# Results for crystals that contain silicon: mean nearest-neighbour distance and minimum direct gap

The following table lists 7 crystals that contain silicon together with their mean nearest-neighbour distance and minimum direct gap, values that were obtained from rSCAN calculations carried out in VASP 6.6.1. Whereas the other quantities were calculated, the mean atomic mass is obtained directly from the formula of each crystal.

```
crystal,mean nearest-neighbour distance (Å),minimum direct gap (eV),mean atomic mass (u)
SiGe (Imm2),2.3913,0.64,50.36
Si5Ge (Cmc2_1),2.3520,0.72,35.51
CrSi2 (P6_222),2.4539,0.76,36.06
SiC (Iba2),1.7530,2.17,20.05
TiSiO4 (Cmc2_1),1.6463,4.55,23.32
TiSi2O6 (C222),1.6335,4.67,22.23
Al2Si2O7 (Fd-3m),1.7952,5.18,20.19
```

As a rough tendency, rather than a strict rule, the minimum direct gap is smaller for those crystals whose mean atomic mass is higher. The comparison between TiSi2O6 and SiC does not fit this picture. The mean atomic mass of TiSi2O6 is 22.23 u, higher than the 20.05 u of SiC, but the minimum direct gap of TiSi2O6 is larger, at 4.67 eV compared with 2.17 eV. SiC and Al2Si2O7 share almost the same mean atomic mass (20.05 u as against 20.19 u), and yet the minimum direct gap of SiC, 2.17 eV, stands clearly apart from the 5.18 eV of Al2Si2O7.